# Calculated formation energy, mean nearest-neighbour distance and density of crystals that contain selenium

Calculated values of formation energy, mean nearest-neighbour distance and density follow for 10 crystals that contain selenium. Method: SevenNet-l3i5+D3(BJ). Program: SevenNet. The mean atomic mass comes from the formula, not from the calculations.

| crystal | structure | mean atomic mass (u) | formation energy (eV/atom) | mean nearest-neighbour distance (Å) | density (g/cm³) |
|---|---|---|---|---|---|
| K2Li2GeSe4 | Fddd | 53.4 | −1.00 | 2.6118 | 3.400 |
| TiSnSe3S | P3m1 | 72.6 | −0.78 | 2.5970 | 5.345 |
| Zr2Se3S | P3m1 | 75.2 | −1.39 | 2.6506 | 5.203 |
| Sr4Se3S | Pm-3m | 77.4 | −2.16 | 3.0829 | 4.388 |
| CdCu2GeSe4 | I-42m | 78.5 | −0.29 | 2.4308 | 5.696 |
| Ga2TeSe | P-3m1 | 86.5 | −0.41 | 2.5140 | 5.200 |
| In6TeSe2S3 | Cm | 89.2 | −0.50 | 2.6138 | 5.081 |
| In6Te3Se2S | Cm | 105.1 | −0.38 | 2.7252 | 5.990 |
| In2TeSe | P6_3mc | 109.1 | −0.37 | 2.7607 | 5.518 |
| Bi4Se5S | Pm | 126.3 | −0.41 | 2.8597 | 7.548 |

The lowest formation energy is that of Sr4Se3S, −2.16 eV/atom. The highest is that of CdCu2GeSe4, −0.29 eV/atom. As a rule, though with exceptions, a crystal with a higher formation energy here also has a higher density. In2TeSe and Bi4Se5S are an exception. The formation energy of In2TeSe, −0.37 eV/atom, exceeds that of Bi4Se5S, −0.41 eV/atom, yet the density of In2TeSe is lower: 5.518 g/cm³ against 7.548 g/cm³. The same holds for Ga2TeSe compared with TiSnSe3S. The formation energy of Ga2TeSe, −0.41 eV/atom, is higher than the −0.78 eV/atom of TiSnSe3S, yet its density, 5.200 g/cm³, is lower than 5.345 g/cm³. Mean formation energy: −0.41 eV/atom for the 4 crystals that contain tellurium, −1.00 eV/atom for the rest.